## Results for crystals of space group Pmmm that contain tungsten: formation energy and density

For 10 crystals of space group Pmmm that contain tungsten, the formation energy and density were calculated with PBE using VASP. The results are tabulated below. Mean atomic masses were taken from the formulas, not from the calculations.

| crystal | mean atomic mass (u) | formation energy (eV/atom) | density (g/cm³) |
|---|---|---|---|
| NiPtW2 | 155.4 | -0.06 | 17.7 |
| Fe3W2MoGe2 | 97.1 | 0.15 | 11.5 |
| Ta3WO8 | 71.2 | -2.38 | 10.0 |
| TiNbW2O8 | 53.0 | -2.30 | 7.7 |
| Nb3WO8 | 49.2 | -2.36 | 6.9 |
| W3TeO12 | 54.4 | -1.79 | 6.5 |
| NbV2WSi8 | 50.3 | -0.41 | 6.2 |
| V3WO8 | 38.7 | -2.26 | 6.1 |
| NbWO5 | 51.0 | -2.37 | 6.1 |
| CrW3O12 | 49.7 | -1.89 | 6.1 |

The series V3WO8 6.1 g/cm³, Nb3WO8 6.9 g/cm³, Ta3WO8 10.0 g/cm³ showed the density rising at each step down the group. Crystals with a higher density mostly had a higher mean atomic mass as well.

Nb3WO8 and NbWO5 were one exception. Although Nb3WO8 had the higher density (6.9 g/cm³, against 6.1 g/cm³ for NbWO5), its mean atomic mass of 49.2 u was lower than the 51.0 u of NbWO5. NbWO5 had heavier atoms than Nb3WO8 and was still less dense. This followed entirely from the larger volume per atom, 13.77 Å³ compared with 11.81 Å³, since density is mean atomic mass over volume per atom. For the 7 crystals that contain oxygen, the mean density came to 7.1 g/cm³. For the remaining crystals it came to 11.8 g/cm³.